Here are 10 crystals of three elements. We calculated their bulk modulus, volume per atom, transverse speed of sound and shear modulus with PET-MAD-S 1.6, using UPET.

```
crystal,structure,bulk modulus (GPa),volume per atom (Å³),transverse speed of sound (km/s),shear modulus (GPa)
Sc2Sn2Te5,Cm,36,31.81,2.04,23.2
In3SbAs2,P2/m,59,24.74,2.09,30.0
Ca4Cl5F3,Pm,32,19.59,2.17,13.1
HfPtGe,half-Heusler,155,19.12,2.06,54.9
NbMoS4,Pmn2_1,86,18.76,3.80,67.7
PtWGe2,Heusler,208,15.04,2.21,70.4
W5Si2Ge,Ima2,250,14.48,2.90,126.8
Ta2SiC,Pmm2,206,14.25,2.67,83.2
Ta4CN,P31m,254,13.53,2.89,128.0
AlCuO2,P6_3/mmc,178,9.92,4.26,93.0
```

Put the volume per atom next to the shear modulus. Mostly, when one goes up, the other goes down. But look at Sc2Sn2Te5 and Ca4Cl5F3. Sc2Sn2Te5 has the larger volume per atom, 31.81 Å³ against 19.59 Å³. Yet its shear modulus is higher: 23.2 GPa against 13.1 GPa.